The maximum zone-centre phonon frequency without LO shift, minimum optical phonon frequency and mean nearest-neighbour distance of crystals of four elements

Using PBEsol in VASP, the maximum zone-centre phonon frequency without LO shift, minimum optical phonon frequency and mean nearest-neighbour distance were calculated for 9 crystals of four elements, and these values make up the table below.

| crystal | max. phonon at Γ, no LO shift (cm⁻¹) | min. optical phonon at Γ (cm⁻¹) | mean nearest-neighbour distance (Å) |
|---|---|---|---|
| Al2Ga2InSb5 (R3m) | 318.8 | 28.8 | 2.67 |
| CaCdAsI (P-6m2) | 228.9 | -61.6 | 2.90 |
| TiVCN (P4/mmm) | 646.3 | 254.1 | 2.07 |
| Al2In3Sb3As2 (R3m) | 305.7 | 24.6 | 2.65 |
| CaMg2CdTe4 (Cm) | 258.2 | 17.7 | 2.82 |
| RbMg2AsSe (I-4m2) | 317.9 | 31.7 | 2.67 |
| InNiAuSn (P3m1) | 229.9 | 101.8 | 2.61 |
| RbNaPtI6 (F-43m) | 187.4 | -68.7 | 2.94 |
| TaSn2BiO6 (Fm-3m) | 840.0 | -232.7 | 2.21 |

The mean nearest-neighbour distance ranges from 2.07 Å for TiVCN, which has the smallest mean nearest-neighbour distance, up to 2.94 Å for RbNaPtI6, which has the largest mean nearest-neighbour distance. The maximum zone-centre phonon frequency without LO shift and the mean nearest-neighbour distance appear to be inversely linked, since a higher maximum zone-centre phonon frequency without LO shift generally comes with a smaller mean nearest-neighbour distance in this set. One exception can be seen when comparing Al2Ga2InSb5 with InNiAuSn. Although Al2Ga2InSb5 has the higher maximum zone-centre phonon frequency without LO shift (318.8 cm⁻¹ against 229.9 cm⁻¹), its mean nearest-neighbour distance of 2.67 Å is larger than that of InNiAuSn, which is 2.61 Å. The negative numbers in the phonon table should be read as imaginary frequencies. Where they appear, the structure is not stable in the form we calculated.